**Computed formation energy, minimum optical phonon frequency and Fermi velocity for crystals that contain silver**

We calculated the formation energy, minimum optical phonon frequency and Fermi velocity of 10 crystals that contain silver with PBEsol, using VASP 6.6.1. The results are given in the table.

| crystal | formation energy (eV/atom) | min. optical phonon at Γ (cm⁻¹) | mean Fermi velocity (×10⁵ m/s) |
|---|---|---|---|
| Co2AgIr (Pmmm) | 0.275 | 95.9 | 2.349 |
| CuAgPd2 (Heusler) | 0.000 | 144.4 | 3.137 |
| InAgS2 (R-3m) | −0.387 | 76.1 | 3.402 |
| Nb3Ag (Cu3Au type) | 0.231 | 143.1 | 3.849 |
| Zr2NiAg (P4/mmm) | −0.199 | 100.1 | 3.952 |
| Cu2AgRh (P4/mmm) | 0.113 | 37.0 | 4.549 |
| CuAgN (P-6m2) | 0.548 | 99.1 | 5.252 |
| AlNiAgPt (F-43m) | −0.345 | 129.8 | 5.901 |
| Cu2AgSb (P-6m2) | 0.181 | 86.4 | 8.526 |
| Al2CuAg (P2/m) | −0.066 | 103.7 | 8.768 |

We find no clear link between the Fermi velocity and the formation energy here. The formation energy ranges from −0.387 eV/atom for InAgS2 to 0.548 eV/atom for CuAgN.